### Crystals of space group P3m1 that contain lead: elastic constant C44, mean nearest-neighbour distance and elastic constant C33

Below are the elastic constant C44, mean nearest-neighbour distance and elastic constant C33 of 16 crystals of space group P3m1 that contain lead. All values were calculated with PET-OMat-S using UPET 0.3.1.

| crystal | C44 (GPa) | mean nearest-neighbour distance (Å) | C33 (GPa) |
|---|---|---|---|
| Sn2PbTe2Se | 17.3 | 3.0940 | 29.9 |
| Pb8Te3Se4S | 8.7 | 3.0007 | 45.9 |
| FePb2TeSe2 | 29.8 | 2.9084 | 78.7 |
| MgPb2Se2S | 34.6 | 2.8899 | 82.0 |
| SiPb3Se | 7.2 | 2.8851 | 31.6 |
| MgSnPbS3 | 40.1 | 2.8008 | 99.2 |
| SiGe2Pb3 | 21.8 | 2.7548 | 79.8 |
| MgPbTeSe | 1.4 | 2.7485 | 36.4 |
| Ge2SnPb | 20.1 | 2.7260 | 78.8 |
| Ge5Pb3 | 15.7 | 2.6288 | 78.1 |
| Ni2CuPb | 11.2 | 2.6030 | 184.9 |
| Ge2Pb3C | 18.1 | 2.5572 | 79.9 |
| Ge13Pb3 | 22.6 | 2.5551 | 93.0 |
| TiCo6Si3Pb3 | 35.4 | 2.4804 | 318.1 |
| Sn2PbC3 | 65.3 | 2.2134 | 239.5 |
| Ge2PbC3 | 82.6 | 2.0273 | 308.2 |

With 82.6 GPa, Ge2PbC3 has the highest elastic constant C44 listed, while MgPbTeSe has the lowest at 1.4 GPa. The table shows a tendency for a higher elastic constant C44 to go along with a higher elastic constant C33. One exception is FePb2TeSe2: its elastic constant C44 is higher than that of Ni2CuPb (29.8 GPa against 11.2 GPa), yet its elastic constant C33 is lower (78.7 GPa against 184.9 GPa). Elastic constant C44 averages 55.3 GPa among the 3 crystals that contain carbon and 20.5 GPa among the others.